### A table of point defects in crystals that contain gallium with their outward shift of the neighbours and maximum gap near the Fermi level

We consider 11 point defects in crystals that contain gallium. Their outward shift of the neighbours and maximum gap near the Fermi level, given in the table, are results of PBEsol calculations carried out in Quantum ESPRESSO 7.5.

```
crystal     crystal structure                                               defect  mean outward shift of neighbours (Å)  max. gap near the Fermi level (eV)
AlGaAsP                  Pmm2                   As-on-P antisite, cell of 32 atoms                                  0.07                                 1.1
Al2GaInO6                  R3                  Ga-on-In antisite, cell of 40 atoms                                 −0.10                                 3.1
YScGaN3                  P3m1   N vacancy (next to 3 Sc and 3 Y), cell of 23 atoms                                  0.05                                 0.4
Sc2AlGaO6                  R3            O vacancy (site 2 of 2), cell of 39 atoms                                 −0.07                                 2.7
ScGaO3                    R3c                         Sc vacancy, cell of 39 atoms                                  0.18                                 3.5
Ga4As3P                    Cm     P-on-As antisite (site 3 of 3), cell of 32 atoms                                 −0.06                                 0.7
YScGaInN4                P2/m                  In-on-Sc antisite, cell of 32 atoms                                  0.05                                 0.3
AlGa2InO6                  R3                         Al vacancy, cell of 39 atoms                                  0.19                                 2.5
Ga3InP4                   R3m     Ga-on-P antisite (site 3 of 4), cell of 32 atoms                                  0.07                                 0.3
Zn2Al3GaO8               R-3m  O vacancy (next to 3 Al and 1 Zn), cell of 27 atoms                                 −0.09                                 2.1
SrLaGaO4                 I4mm                  Sr-on-La antisite, cell of 35 atoms                                  0.08                                 3.6
```

In this table, the outward shift of the neighbours and the maximum gap near the Fermi level show no clear relation to each other.